The table lists the minimum direct gap, density and volume per atom of 16 crystals of space group P3m1, which I calculated with PBE in GPAW 26.7.0. The mean atomic mass requires no calculation beyond the formula itself. The densities here come from PBE, which usually gives slightly too large volumes and therefore slightly too low densities.

| crystal | minimum direct gap (eV) | density (g/cm³) | volume per atom (Å³) | mean atomic mass (u) |
|---|---|---|---|---|
| Pb2SbI | 0.62 | 6.56 | 42.0 | 166 |
| Ga3InN4 | 0.53 | 6.04 | 13.1 | 48 |
| MgZn5Sn2Te8 | 1.03 | 5.00 | 33.4 | 101 |
| Zn6Se5S | 1.24 | 4.93 | 23.0 | 68 |
| MgZn5Cd2Se8 | 0.88 | 4.93 | 25.4 | 75 |
| ZnSnTeSe | 1.11 | 4.78 | 33.9 | 98 |
| Sc3AlIn2N6 | 1.53 | 4.60 | 14.3 | 40 |
| MgZnCdSe3 | 0.98 | 4.57 | 26.6 | 73 |
| AlGa2As2P | 0.82 | 4.20 | 22.9 | 58 |
| Y3Al2BN6 | 1.91 | 4.17 | 13.8 | 35 |
| Zn2BeSeS2 | 1.87 | 4.05 | 19.3 | 47 |
| Y2Al3BN6 | 2.13 | 3.98 | 12.3 | 29 |
| GaAl3N4 | 3.10 | 3.87 | 11.1 | 26 |
| Mg5HgTe3S3 | 0.48 | 3.82 | 29.0 | 67 |
| AlB3N4 | 4.89 | 3.37 | 7.1 | 14 |
| SnC3O8 | 1.30 | 2.19 | 17.9 | 24 |

The density ranges from 2.19 g/cm³ for SnC3O8 to 6.56 g/cm³ for Pb2SbI. In general, where the density is higher, the mean atomic mass tends to be higher too.

An exception to this tendency: Ga3InN4 has a density of 6.04 g/cm³, above the 4.78 g/cm³ of ZnSnTeSe, but its mean atomic mass (48 u) is lower than that of ZnSnTeSe (98 u). I find ZnSnTeSe less dense than Ga3InN4, although its atoms are heavier. The explanation is the volume per atom, which is 33.9 Å³ for ZnSnTeSe and 13.1 Å³ for Ga3InN4.